**Calculated volume per atom, density and minimum direct gap for crystals that contain oxygen**

This table covers 17 crystals that contain oxygen. The columns give volume per atom, density and minimum direct gap, calculated with LDA using the unnamed code. With LDA, calculated volumes are usually a little too small. The densities are correspondingly a little too high.

```
crystal                    volume per atom (Å³)  density (g/cm³)  minimum direct gap (eV)
InBiSO2 (I4mm)                            15.94             8.08                     0.98
HfPbO3 (P4mm)                             13.76            10.46                     2.60
NaIO4 (I4_1/a)                            12.81             4.62                     1.78
SiO2 (P3_221)                             12.22             2.72                     6.11
NaNbO3 (cubic perovskite)                 12.00             4.54                     2.42
LiScO2 (P6_3/mmc)                         11.94             2.92                     3.87
SnO2 (rutile)                             11.86             7.03                     1.16
AlInCdO4 (R3m)                            11.85             6.37                     1.20
GaIn3O6 (R3)                              11.55             7.33                     1.64
Li2O (Pn-3m)                              11.25             1.47                     3.36
Zn3CdO4 (C2/m)                            10.13             7.63                     0.51
ZnIn2SiO6 (I4/m)                          10.01             6.95                     1.06
AlInO3 (R3c)                               9.90             6.36                     2.60
SrTiAl2O6 (I-42m)                          9.53             4.98                     1.72
ScAlO3 (R3c)                               9.45             4.22                     4.87
Mg3ZnO4 (Pm-3m)                            9.10             4.62                     3.72
Li8SiO6 (P6_3cm)                           8.45             2.35                     4.91
```

HfPbO3 has the highest density in the table, at 10.46 g/cm³. Li2O has the lowest, at 1.47 g/cm³. On the whole, the density drops as the minimum direct gap rises. HfPbO3 and AlInCdO4 go against the tendency. The minimum direct gap is larger for HfPbO3, at 2.60 eV against 1.20 eV. Its density is still higher, at 10.46 g/cm³ against 6.37 g/cm³. ScAlO3 and Li2O are another exception. ScAlO3 has the larger minimum direct gap, at 4.87 eV against 3.36 eV. Yet its density is higher, at 4.22 g/cm³ against 1.47 g/cm³.